**Results for crystals that contain iodine: effective electron mass, volume per atom and density**

Listed are 11 crystals that contain iodine with their effective electron mass, volume per atom and density, as calculated in VASP with r2SCAN.

| crystal | electron mass (mₑ) | volume per atom (Å³) | density (g/cm³) |
|---|---|---|---|
| RbGeI3 (cubic perovskite) | 0.1 | 41.7 | 4.29 |
| Cs4Au4I7Br5 (Cmm2) | 0.1 | 39.3 | 5.51 |
| CsRbSnI5Br (Imm2) | 0.3 | 44.0 | 4.41 |
| Rb2AgI3 (P-3m1) | 0.3 | 41.5 | 4.39 |
| K2LiSbI6 (Fm-3m) | 0.4 | 41.8 | 3.84 |
| CsAg2IBrCl (Pmmn) | 0.4 | 35.9 | 4.55 |
| Bi4Se4I3Cl (Pm) | 0.4 | 34.1 | 6.37 |
| K2SnI6 (P4/mnc) | 0.4 | 42.5 | 4.16 |
| AgBiI4 (Imma) | 0.4 | 40.3 | 5.67 |
| KCaI3 (P4/mbm) | 0.5 | 43.9 | 3.48 |
| Rb2SnI6 (P2_1/c) | 0.6 | 44.4 | 4.36 |

In most pairs of crystals, the one with the larger volume per atom had the lower density. CsRbSnI5Br and RbGeI3 did not fit the tendency. CsRbSnI5Br had the larger volume per atom, 44.0 Å³ against 41.7 Å³, and still the higher density, 4.41 g/cm³ against 4.29 g/cm³. The relation used was density = 1.6605 × (mean atomic mass in u) / (volume per atom in Å³), which gives g/cm³. In density, the table spanned 3.48 g/cm³ (KCaI3) to 6.37 g/cm³ (Bi4Se4I3Cl). A mean density of 3.83 g/cm³ was found for the 3 crystals that contain potassium, and of 4.94 g/cm³ for the others. Some of the crystals considered exist only on paper, and calculations of this kind do not show which of them can be made.